Calculations with VASP 6.6.1 at the PBE level furnish the band gaps of the 9 crystals of space group Amm2 that contain oxygen collected in the following table. It should be borne in mind that the mean atomic mass follows from the formula rather than from the calculations.

```
crystal    band gap (eV)  mean atomic mass (u)
Li2AlO2             0.00                 14.57
MgO                 4.44                 20.15
MnO                 0.84                 35.47
Na3MgBiO4           2.25                 40.69
Sn2TeO3             0.00                 68.84
Ta2NbO4             0.00                 74.11
SnBi2O5             2.08                 77.08
Al3Bi2O             0.00                 85.82
Te3O                0.15                 99.70
```

No evident connection between the mean atomic mass and the band gap emerges from these values.